## Minimum direct gap, electron affinity and ionisation energy across films with (11-20) faces

The table below lists minimum direct gap, electron affinity and ionisation energy for 10 films with (11-20) faces. All values were calculated with PBE+D3(BJ) in VASP. The crystal structures had been relaxed beforehand with PBE, a different method from the one used here.

| crystal | crystal structure | film | minimum direct gap (eV) | electron affinity (eV) | ionisation energy (eV) |
|---|---|---|---|---|---|
| Cs2O(11-20) | R-3m | 4.3 Å | 0.75 | 1.4 | 2.102 |
| ZnHgBiBr(11-20) | P3m1 | 9.4 Å | 0.49 | 4.2 | 4.648 |
| RbLuSO(11-20) | R3m | 3.7 Å | 2.84 | 2.0 | 4.842 |
| MgZnO2(11-20) | R-3m | 6.1 Å | 1.02 | 3.9 | 4.913 |
| AlIn2SbAs2(11-20) | P3m1 | 8.7 Å | 0.97 | 3.9 | 4.916 |
| InBP2(11-20) | P3m1 | 3.7 Å | 0.92 | 4.3 | 5.266 |
| Al2AsP(11-20) | R3m | 4.0 Å | 2.20 | 3.7 | 5.825 |
| Al5As2P3(11-20) | R3m | 4.0 Å | 2.20 | 3.7 | 5.861 |
| Sr2ClF3(11-20) | R3m | 8.3 Å | 4.99 | 1.4 | 6.402 |
| MgCdS2(11-20) | P3m1 | 4.1 Å | 2.92 | 3.5 | 6.440 |

Sr2ClF3(11-20) comes out with the largest minimum direct gap, 4.99 eV. At the other end is ZnHgBiBr(11-20), with 0.49 eV. Crystals with a larger minimum direct gap mostly have a higher ionisation energy as well. It is a tendency, not a strict rule. Compare RbLuSO(11-20) with InBP2(11-20). RbLuSO(11-20) has the larger minimum direct gap of the two, 2.84 eV against 0.92 eV. Its ionisation energy is still lower, 4.842 eV against 5.266 eV.